Computed electron affinity, ionisation energy and minimum direct gap of selected films that contain arsenic

For 15 films that contain arsenic, electron affinity, ionisation energy and minimum direct gap were computed at the r2SCAN+rVV10 level using VASP 6.6.1 and are summarized in the table. The calculations used structures relaxed at the r2SCAN level.

| crystal | crystal structure | film | electron affinity (eV) | ionisation energy (eV) | minimum direct gap (eV) |
|---|---|---|---|---|---|
| BaRu2As2(101) | I4/mmm | 3.9 Å | 4.2 | 4.3 | 0.224 |
| RuAs4(010) | P2_1/c | 10.2 Å | 4.8 | 5.0 | 0.313 |
| Al3BiSbAs(11-20) | P3m1 | 8.6 Å | 4.0 | 5.0 | 1.290 |
| Al2InSbAs2(100) | Imm2 | 10.5 Å | 4.3 | 5.1 | 1.193 |
| Ga2AsN(11-20) | R3m | 7.2 Å | 4.4 | 5.2 | 0.817 |
| In3As2P(100) | I-4m2 | 8.5 Å | 4.0 | 5.2 | 1.231 |
| InAs(10-10) | wurtzite | 3.7 Å | 3.6 | 5.3 | 1.701 |
| AlGa2As3(11-20) | P3m1 | 10.0 Å | 4.3 | 5.3 | 1.463 |
| Al3SbAs2(11-20) | P3m1 | 8.3 Å | 4.2 | 5.4 | 1.478 |
| BeSnAs2(110) | I-42d | 4.0 Å | 4.4 | 5.4 | 1.430 |
| MgSiAs2(110) | I-42d | 8.4 Å | 4.3 | 5.4 | 1.111 |
| AlInAs2(11-20) | R3m | 8.4 Å | 3.9 | 5.5 | 1.668 |
| AlInAsP(100) | Pmn2_1 | 6.1 Å | 4.7 | 5.6 | 0.962 |
| Al2SbAs(11-20) | R3m | 4.2 Å | 3.7 | 5.7 | 2.168 |
| GaAlAs2(11-20) | R3m | 4.0 Å | 3.7 | 5.7 | 2.256 |

Crystals with a larger minimum direct gap tend to have a smaller electron affinity. Compared with BaRu2As2(101), BeSnAs2(110) has a larger minimum direct gap (1.430 eV against 0.224 eV), while its electron affinity is larger (4.4 eV against 4.2 eV). The largest electron affinity is found for RuAs4(010), the smallest electron affinity for InAs(10-10).